**Maximum atomic spin moment and gap between filled and empty levels across a set of point defects in crystals that contain germanium**

I ran PBE+D3(BJ) calculations in CP2K for 9 point defects in crystals that contain germanium, and the table gives the resulting maximum atomic spin moment and gap between filled and empty levels. The structures were not relaxed in these runs, as that had already been done with PBEsol.

```
crystal    crystal structure                                      defect  max. spin moment of an atom (μB)  gap between filled and empty levels (eV)
In2Ge2O7               Fd-3m                  Mg-doped, cell of 44 atoms                              0.08                                      0.00
Si5GeN8                  I-4                  Bi-doped, cell of 28 atoms                              0.18                                      0.00
SiGeO4                    C2                  Bi-doped, cell of 36 atoms                              0.24                                      0.53
Si2GeN4                   Cc            N interstitial, cell of 29 atoms                              0.46                                      0.66
SiGeSn2O8               Cmm2  Sn vacancy (site 1 of 2), cell of 23 atoms                              0.58                                      0.00
Si2GeO6                   C2            H interstitial, cell of 37 atoms                              0.77                                      0.88
Ge3N4                  I-43d                Ge vacancy, cell of 27 atoms                              0.77                                      0.17
GeC3O8                    C2                                     6.25% N                              0.86                                      0.62
Si3GeO8                   C2  Si vacancy (site 2 of 2), cell of 47 atoms                              0.91                                      0.69
```

Crystals with a larger maximum atomic spin moment mostly had a larger gap between filled and empty levels as well. This did not hold for the Ge vacancy in Ge3N4 compared with the N interstitial in Si2GeN4. With a larger maximum atomic spin moment of 0.77 μB against 0.46 μB, the Ge vacancy in Ge3N4 still had a smaller gap between filled and empty levels, 0.17 eV against 0.66 eV.